A look at band gaps in crystals of space group Imm2

None of the numbers below were measured. The band gaps of these 9 crystals of space group Imm2 were calculated with r2SCAN0 in VASP. The structures themselves were not relaxed in these calculations. That step had been done earlier with r2SCAN. The mean atomic mass is not a calculated result. It follows directly from each crystal's formula.

```
crystal    band gap (eV)  mean atomic mass (u)
AlB2N3              5.55                 15.10
AlGa2N3             4.78                 34.74
AlIn2N3             2.53                 49.77
GaBiTeS2            2.50                 94.08
Al5Sb3As2           2.39                 65.00
Al3AsPN             2.15                 33.47
Si4Ge5Sn            1.62                 59.42
GaSbTeS2            1.03                 76.64
In5Sb3As2           0.82                108.92
```

- A higher mean atomic mass mostly comes with a smaller band gap.
- Not every crystal fits. GaBiTeS2 has a mean atomic mass of 94.08 u and Si4Ge5Sn one of 59.42 u, so the mean atomic mass of GaBiTeS2 is higher. Yet the band gap of GaBiTeS2 is larger: 2.50 eV against 1.62 eV.
- A further case involves AlIn2N3 and Al3AsPN: although AlIn2N3 has the higher mean atomic mass, 49.77 u to the 33.47 u of Al3AsPN, the band gap of AlIn2N3 is larger, 2.53 eV against 2.15 eV.
- Of all the crystals here, AlB2N3 has the largest band gap (5.55 eV) and In5Sb3As2 the smallest (0.82 eV).
- Among the 4 crystals that contain nitrogen, the mean band gap is 3.75 eV. The remaining crystals average 1.67 eV.